The table covers 9 crystals of space group Cmmm. Its columns give the formation energy and shear modulus, computed with MACE-MPA-0 in MACE. The mean atomic mass is not a calculated result. It follows directly from the formula.

```
crystal	formation energy (eV/atom)	shear modulus (GPa)	mean atomic mass (u)
Na6AgAuO4	-1.1552	15.6	42.23
Ge3PbO8	-1.5112	95.7	46.09
Ti2TaCrC4	-0.6183	195.5	47.09
CoPtRuSi6	-0.4104	22.4	58.18
Fe2CoNi9	-0.0540	105.0	58.24
Hf3NbO8	-3.3686	105.5	63.03
Fe5Pt2Ru	-0.0407	71.1	96.31
Bi4TeSeO4	-1.0618	23.7	110.65
Sr4BiSb	-0.7962	17.9	113.54
```

Do not look for a pattern between shear modulus and mean atomic mass here. The table shows none. Of all the crystals here, Ti2TaCrC4 has the highest shear modulus: 195.5 GPa. At the other end sits Na6AgAuO4, with 15.6 GPa.